**Crystals of space group P-3m1, band gap and maximum zone-centre phonon frequency without LO shift**

Here are 11 crystals of space group P-3m1. Their band gap and maximum zone-centre phonon frequency without LO shift were calculated with PBE+D3(BJ) in VASP.

\begin{tabular}{lrr}
\hline
crystal & band gap (eV) & max. phonon at Γ, no LO shift (cm⁻¹) \\
\hline
HfPtSe4 & 0.0 & 228.37 \\
TaSnSe4 & 0.0 & 269.60 \\
ReSeS & 0.0 & 378.14 \\
NbSnS4 & 0.0 & 376.81 \\
In2S3 & 0.5 & 290.82 \\
GaInSeS & 0.6 & 306.51 \\
Zr2Hf3S10 & 0.7 & 351.93 \\
ZrSn2S6 & 0.9 & 355.25 \\
CaMg2N2 & 2.2 & 502.52 \\
ZrMo2O8 & 3.1 & 986.09 \\
La2O3 & 3.9 & 436.16 \\
\hline
\end{tabular}

For the 4 entries that contain selenium, the band gap averages 0.1 eV. The remaining ones average 1.6 eV. Crystals with a larger band gap mostly have a higher maximum zone-centre phonon frequency without LO shift too. An exception: GaInSeS has a larger band gap than ReSeS (0.6 eV, 0.0 eV), and still its maximum zone-centre phonon frequency without LO shift is lower (306.51 cm⁻¹, 378.14 cm⁻¹). A further case is In2S3, whose band gap of 0.5 eV is larger than the 0.0 eV of NbSnS4, even though its maximum zone-centre phonon frequency without LO shift of 290.82 cm⁻¹ is lower than the 376.81 cm⁻¹ of NbSnS4.